Table lists 14 crystals of space group P3m1 that contain arsenic with lattice parameter a, lattice thermal conductivity at 300 K and formation energy, calculated with PBEsol in the unnamed code.

| crystal | a (Å) | lattice thermal conductivity at 300 K (W/(m K)) | formation energy (eV/atom) |
|---|---|---|---|
| Al6Sb2AsP3 | 4.047 | 21.79 | −0.3368 |
| Al3Ga2InAs6 | 4.044 | 18.69 | −0.3339 |
| Ga6SbAs3P2 | 3.989 | 17.76 | −0.2665 |
| AlIn2As3 | 4.205 | 16.32 | −0.2544 |
| Ga6Sb2AsP3 | 4.032 | 16.29 | −0.2319 |
| Ga2InAs2P | 4.044 | 15.75 | −0.2588 |
| Ga2SbAs | 4.170 | 15.44 | −0.1840 |
| Ga3InSb2As2 | 4.228 | 14.73 | −0.1546 |
| AlGaIn4As6 | 4.193 | 12.35 | −0.2236 |
| In6Sb2AsP3 | 4.329 | 8.34 | −0.1139 |
| Ga2In4Sb3As3 | 4.363 | 7.64 | −0.1110 |
| GaIn2SbAs2 | 4.306 | 7.57 | −0.1205 |
| Ga2InSbAs2 | 4.199 | 7.19 | −0.1390 |
| AlGaBiAs | 4.229 | 4.69 | −0.0804 |

Of all entries, Al6Sb2AsP3 has the highest lattice thermal conductivity at 300 K and AlGaBiAs the lowest (21.79 W/(m K) and 4.69 W/(m K)). In most rows a higher lattice thermal conductivity at 300 K goes with a lower formation energy. Counterexample: lattice thermal conductivity at 300 K of In6Sb2AsP3 is higher than that of Ga2InSbAs2 (8.34 W/(m K), 7.19 W/(m K)), yet the formation energy of In6Sb2AsP3 is higher (−0.1139 eV/atom, −0.1390 eV/atom). Down the group, lattice thermal conductivity at 300 K falls at each step: Al6Sb2AsP3 21.79 W/(m K), Ga6Sb2AsP3 16.29 W/(m K), In6Sb2AsP3 8.34 W/(m K).